## Table of maximum shift of a host atom, outward shift of the neighbours and defect formation energy for point defects in crystals that contain gallium

Listed here are 6 point defects in crystals that contain gallium and their maximum shift of a host atom, outward shift of the neighbours and defect formation energy, each value calculated by MACE 0.3.16 with MACE-MPA-0+D3(BJ).

| crystal | crystal structure | defect | max. shift of a host atom (Å) | mean outward shift of neighbours (Å) | defect formation energy (eV) |
|---|---|---|---|---|---|
| GaInSbP | Pmm2 | Ga vacancy, cell of 31 atoms | 0.5 | -0.3 | 1.5 |
| GaInTe2 | P-6m2 | In vacancy, cell of 31 atoms | 1.0 | -0.6 | 1.6 |
| TiTaGaO6 | P4_2nm | Ga-on-Ti antisite, cell of 36 atoms | 0.0 | 0.0 | 4.8 |
| Al5GaN6 | Cm | N vacancy (site 6 of 6), cell of 35 atoms | 0.1 | -0.1 | 5.8 |
| Al3GaIn2N6 | Cm | Ga-on-In antisite (site 1 of 2), cell of 36 atoms | 0.2 | -0.2 | -1.4 |
| Al2GaInN4 | Pmm2 | Ga vacancy, cell of 31 atoms | 0.2 | 0.1 | 7.5 |

Outward shift of the neighbours tends to be smaller where maximum shift of a host atom is larger. Compare the Ga vacancy in Al2GaInN4 and the N vacancy in Al5GaN6. The Ga vacancy in Al2GaInN4 has a larger maximum shift of a host atom (0.2 Å vs 0.1 Å), but its outward shift of the neighbours is larger: 0.1 Å vs -0.1 Å. The outward shift of the neighbours of the Ga vacancy in Al2GaInN4, 0.1 Å, is the largest in the table. That of the In vacancy in GaInTe2, -0.6 Å, is the smallest. For the 3 crystals that contain aluminium, mean outward shift of the neighbours is -0.1 Å. For all others it is -0.3 Å.

Each defect is neutral, and its energy is for atoms exchanged with the pure elements.